Calculations with PBE in VASP supplied the distance to the site's neighbours and density of states near the Fermi level shown below for 12 point defects in crystals that contain zirconium.

\begin{tabular}{lrrrr}
\hline
crystal & crystal structure & defect & mean distance to neighbours (Å) & DOS within 0.4 eV of the Fermi level (states/eV per atom) \\
\hline
ZrWN2 & P-6 & 11.1\% Ti & 2.187 & 0.16 \\
Zr2HfN3 & P-3m1 & C-doped, cell of 36 atoms & 2.292 & 0.27 \\
Zr2Hf3N5 & R-3m & 20\% O & 2.324 & 0.34 \\
Zr2AlN & P6\_3/mmc & 25\% O & 2.325 & 0.43 \\
ZrHfCN & P4/mmm & Pb-doped, cell of 32 atoms & 2.486 & 0.23 \\
ZrTaB2 & R-3m & 7.14\% Cl & 2.511 & 0.28 \\
ZrTiSi4 & Amm2 & 11.1\% Sc & 2.796 & 0.27 \\
ZrHfTi2Si4 & Pm & 12.5\% In & 2.805 & 0.45 \\
ZrAs2 & Pnma & 12.5\% Ge & 2.873 & 0.26 \\
Zr2TiPtSi4 & Pm & 25\% Nb & 3.033 & 0.53 \\
Zr & hcp & 6.25\% Hf & 3.199 & 1.11 \\
Zr6CuBi2 & P-62m & 16.7\% Hf & 3.218 & 0.80 \\
\hline
\end{tabular}

On the whole, the distance to the site's neighbours is larger where the density of states near the Fermi level is higher. The tendency does not hold for Zr2AlN with 25% O and ZrAs2 with 12.5% Ge. With a density of states near the Fermi level of 0.43 states/eV per atom, Zr2AlN with 25% O exceeds ZrAs2 with 12.5% Ge (0.26 states/eV per atom), while its distance to the site's neighbours of 2.325 Å is smaller than the 2.873 Å of ZrAs2 with 12.5% Ge. Averaged over the 5 crystals that contain nitrogen, the density of states near the Fermi level is 0.29 states/eV per atom. The remaining crystals average 0.53 states/eV per atom.